For 12 crystals of four elements, the net spin moment per atom, formation energy and density were calculated with PBEsol using VASP 6.6.1, and the results are collected in the following table.

| crystal | net moment per atom (μB) | formation energy (eV/atom) | density (g/cm³) |
|---|---|---|---|
| VFeCu2Sb2 (P4mm) | 0.740 | 0.22 | 8.291 |
| Co4NiCu2Ir (P2/m) | 0.928 | 0.14 | 11.334 |
| Mn2CuAgP2 (Pmm2) | 0.000 | −0.09 | 7.186 |
| Hf3Fe3GePb2 (P-6) | 0.494 | −0.12 | 12.605 |
| GaCo2NiN (P4/mmm) | 0.301 | −0.25 | 8.483 |
| Fe2CoNiB2 (Cm) | 0.837 | −0.32 | 8.081 |
| FeCoNi6B4 (Amm2) | 0.200 | −0.32 | 8.316 |
| CsSrFe4As4 (C2/m) | 0.167 | −0.40 | 6.419 |
| Eu2CuAgAs2 (P-6m2) | 2.333 | −0.83 | 8.160 |
| MgZnNi4O8 (I-4) | 0.284 | −1.23 | 5.495 |
| GdAgSeO (I4_1md) | 1.750 | −1.50 | 7.877 |
| NbV2RuO8 (Cm) | 0.084 | −2.16 | 4.904 |

In most cases, a crystal with a higher density also has a higher formation energy. An exception to the tendency is found in FeCoNi6B4 and Mn2CuAgP2, where the density is higher for FeCoNi6B4 (8.316 g/cm³ versus 7.186 g/cm³) while the formation energy of FeCoNi6B4 is lower (−0.32 eV/atom versus −0.09 eV/atom).